# Density of states near the Fermi level, formation energy and volume per atom of crystals of space group Fmmm

In the table below, 12 crystals of space group Fmmm are listed together with their density of states near the Fermi level, formation energy and volume per atom, which were calculated with r2SCAN using the unnamed code.

| crystal | DOS within 0.2 eV of the Fermi level (states/eV per atom) | formation energy (eV/atom) | volume per atom (Å³) |
|---|---|---|---|
| Rb2Bi3 | 0.14 | −0.39 | 44.405 |
| Nb3W2 | 0.82 | −0.02 | 17.042 |
| Ta2W3 | 0.56 | −0.06 | 16.593 |
| ZrMoSi | 0.67 | −0.53 | 16.358 |
| HfMoSi | 0.67 | −0.51 | 16.115 |
| Ti2W3 | 1.05 | −0.01 | 15.985 |
| Ta2F | 0.56 | −0.93 | 15.948 |
| W2Mo3 | 0.50 | 0.00 | 15.758 |
| TaMoSi | 0.75 | −0.44 | 15.210 |
| TiMoSi | 0.79 | −0.58 | 14.773 |
| W2MoSi6 | 0.07 | −0.37 | 13.399 |
| VW2Si6 | 0.30 | −0.35 | 13.159 |

Within this table, the formation energy gives no clear indication of the volume per atom. Along TiMoSi −0.58 eV/atom, ZrMoSi −0.53 eV/atom, HfMoSi −0.51 eV/atom, where only one element moves down its group, each step is accompanied by a rise in the formation energy. W2Mo3 is found to have the highest formation energy in the table (0.00 eV/atom), while Ta2F has the lowest (−0.93 eV/atom).